For 18 films that contain indium, the band gap, electron affinity and ionisation energy were calculated with HSE06. The calculations were performed with VASP 6.6.1, and the results are collected in the table. Structural relaxation was carried out with PBEsol before the calculations reported here.

| crystal | crystal structure | film | band gap (eV) | electron affinity (eV) | ionisation energy (eV) |
|---|---|---|---|---|---|
| Al5Ga2In3N10(11-20) | – | 8 Å, Ga at the surface | 2.472 | 3.87 | 6.341 |
| Al3InBi3As(010) | Cm | 11.1 Å | 0.773 | 3.96 | 4.732 |
| In4AsP3(11-20) | – | 10 Å, As at the surface | 1.590 | 3.92 | 5.514 |
| InTlTe2(101) | I4/mcm | 8.1 Å | 1.378 | 3.72 | 5.094 |
| In2SbAs(11-20) | R3m | 6.7 Å | 0.751 | 4.33 | 5.078 |
| In3SbP2(010) | Imm2 | 12.9 Å | 1.147 | 3.81 | 4.955 |
| InAlN2(110) | I-42d | 8.3 Å | 2.046 | 3.92 | 5.968 |
| In3SbAs2(11-20) | P3m1 | 8.8 Å | 1.397 | 3.77 | 5.167 |
| In3SbAsP(010) | Imm2 | 10.9 Å | 1.191 | 3.84 | 5.035 |
| AlInO3(010) | Cc | 6.1 Å | 3.596 | 3.95 | 7.543 |
| In3Sb2As(100) | I-4m2 | 4.5 Å | 1.530 | 3.64 | 5.169 |
| InTlS2(11-20) | R-3m | 7.7 Å | 1.751 | 4.22 | 5.968 |
| GaIn4As4P(100) | I-4m2 | 6.3 Å | 0.885 | 4.40 | 5.289 |
| InN(11-20) | wurtzite | 3.5 Å | 1.971 | 4.10 | 6.066 |
| GaIn2As3(100) | I-4m2 | 8.4 Å | 1.564 | 3.69 | 5.257 |
| AlIn2Sb2P(010) | Imm2 | 8.8 Å | 1.070 | 3.85 | 4.916 |
| GaInAs2(11-20) | R3m | 6.2 Å | 0.845 | 4.46 | 5.305 |
| In2CuPS2(100) | I-4m2 | 8.0 Å | 0.839 | 4.34 | 5.176 |

Of the crystals listed, AlInO3(010) has the highest ionisation energy (7.543 eV) and Al3InBi3As(010) the lowest ionisation energy (4.732 eV). In general, a larger band gap is accompanied by a higher ionisation energy.

This trend is not followed by InTlTe2(101) and GaInAs2(11-20). For InTlTe2(101), the band gap is 1.378 eV and the ionisation energy is 5.094 eV, while for GaInAs2(11-20) they are 0.845 eV and 5.305 eV. Thus the band gap of InTlTe2(101) is larger, but its ionisation energy is lower. An additional case in which the trend is not obeyed is given by In3SbAsP(010) and In2CuPS2(100). Of the two, the larger band gap is found for In3SbAsP(010), at 1.191 eV versus 0.839 eV, while the ionisation energy of In3SbAsP(010) is lower, at 5.035 eV versus 5.176 eV.